Calculated minimum optical phonon frequency and density of states at the Fermi level for crystals of two elements

6 crystals of two elements. Columns: minimum optical phonon frequency and density of states at the Fermi level. Values calculated with PBEsol, run in VASP 6.6.1. The mean atomic mass column comes from the formula, not from the calculations.

| crystal | structure | mean atomic mass (u) | min. optical phonon at Γ (cm⁻¹) | DOS at the Fermi level (states/eV per atom) |
|---|---|---|---|---|
| TiN | P6_3/mmc | 30.9 | 276.05 | 0.6 |
| GeO2 | fluorite | 34.9 | 251.95 | 0.0 |
| LaMg7 | P4/mmm | 38.6 | 72.39 | 0.5 |
| YMg2 | P6/mmm | 45.8 | 97.40 | 0.7 |
| PtO2 | rutile | 75.7 | -209.93 | 0.5 |
| WN | P6_3/mmc | 98.9 | 80.99 | 0.3 |

Of all entries, TiN has the highest minimum optical phonon frequency and PtO2 the lowest (276.05 cm⁻¹ and -209.93 cm⁻¹). In most rows a higher mean atomic mass goes with a lower minimum optical phonon frequency. YMg2 and LaMg7 go against the trend. Mean atomic mass: 45.8 u and 38.6 u. Minimum optical phonon frequency: 97.40 cm⁻¹ and 72.39 cm⁻¹, so the minimum optical phonon frequency of YMg2 is higher. In the table below, a negative phonon frequency stands for an imaginary one. Where such a value appears, the structure is not stable as given.